We calculated the change in volume per atom and distance to the site's neighbours of 14 point defects in crystals that contain vanadium with PBEsol. The runs were done in VASP 6.6.1. The table shows the results.

| crystal | crystal structure | defect | change in volume (%) | mean distance to neighbours (Å) |
|---|---|---|---|---|
| VSi5C6 | P-4m2 | 10% Sb | 3.76 | 2.0825 |
| VRuCN | P3m1 | Sb-doped, cell of 32 atoms | 3.30 | 2.1633 |
| VCoNiSi3 | R3m | 25% Ru | 2.56 | 2.3999 |
| GdVO4 | I4_1/amd | 25% W | 2.24 | 1.7966 |
| V2Al3As3 | R32 | 16.7% Mg | 1.65 | 2.9302 |
| VAlFe2 | Heusler | Zn-doped, cell of 32 atoms | 1.20 | 2.4932 |
| VCr | CsCl type | Pt-doped, cell of 32 atoms | 1.06 | 2.5630 |
| VAlC2 | P3m1 | Ti-doped, cell of 32 atoms | 0.84 | 2.0966 |
| TiVO3 | R3c | Mn-doped, cell of 40 atoms | 0.51 | 2.0852 |
| TaNbVN3 | Amm2 | 6.67% C | 0.27 | 2.1526 |
| VMoN2 | P3m1 | 12.5% Fe | 0.02 | 2.1034 |
| TaVP2 | C2 | 11.1% Fe | -0.30 | 2.4085 |
| VCu3Se4 | P-43m | Ni-doped, cell of 32 atoms | -0.61 | 2.3146 |
| Hf2Ta2VC5 | R3m | 20% N | -1.01 | 2.2584 |

- The change in volume per atom varies without a clear pattern as the distance to the site's neighbours changes.
- The mean change in volume per atom is -0.35 % for the crystals that contain tantalum. There are 3 of them. The mean for all other crystals is 1.50 %.
- The change in volume per atom is largest for VSi5C6 with 10% Sb (3.76 %) and smallest for Hf2Ta2VC5 with 20% N (-1.01 %).